### Crystals of the NiAs type: volume per atom, density and lattice parameter c

CHGNet 0.3.0 calculations in the chgnet package give the volume per atom, density and lattice parameter c of the 10 crystals of the NiAs type listed here.

| crystal | volume per atom (Å³) | density (g/cm³) | c (Å) |
|---|---|---|---|
| NbN | 10.858 | 8.2 | 5.479 |
| RhBi | 21.526 | 12.0 | 5.730 |
| FeS | 12.081 | 6.0 | 5.075 |
| CrSe | 19.261 | 5.6 | 6.208 |
| AlAs | 18.624 | 4.5 | 6.074 |
| NbC | 11.457 | 7.6 | 5.396 |
| MnS | 17.177 | 4.2 | 6.108 |
| NbAs | 18.108 | 7.7 | 7.303 |
| TaN | 10.729 | 15.1 | 5.540 |
| GeTe | 27.276 | 6.1 | 7.496 |

As a rule, where the lattice parameter c is larger, the volume per atom is larger too. One exception is NbAs. Its lattice parameter c is larger than that of RhBi, 7.303 Å against 5.730 Å, but its volume per atom is smaller, 18.108 Å³ against 21.526 Å³.